Here is what I got for 7 tin-doped crystals that contain oxygen. The table lists their gap between filled and empty levels and distance to the site's neighbours, all calculated with PBEsol in the unnamed code.

| crystal | crystal structure | defect | gap between filled and empty levels (eV) | mean distance to neighbours (Å) |
|---|---|---|---|---|
| SiO2 | P1 | Sn-doped, cell of 48 atoms | 4.32 | 1.9274 |
| ZnO | wurtzite | Sn-doped, cell of 36 atoms | 0.74 | 2.1574 |
| MgZn4O5 | I4/mmm | Sn-doped, cell of 50 atoms | 0.70 | 2.3044 |
| Sr3SiO | Imma | Sn-doped, cell of 40 atoms | 0.07 | 3.5833 |
| Y2O3 | C2/m | Sn-doped, cell of 30 atoms | 0.04 | 2.4376 |
| LiTa2AgO6 | R3 | Sn-doped, cell of 40 atoms | 0.00 | 2.0602 |
| Na3VO4 | I-42m | Sn-doped, +2.4% biaxial strain in the (001) plane, cell of 32 atoms | 0.00 | 1.9632 |

For these entries the gap between filled and empty levels and the distance to the site's neighbours look unrelated, at least without a clear trend one way or the other.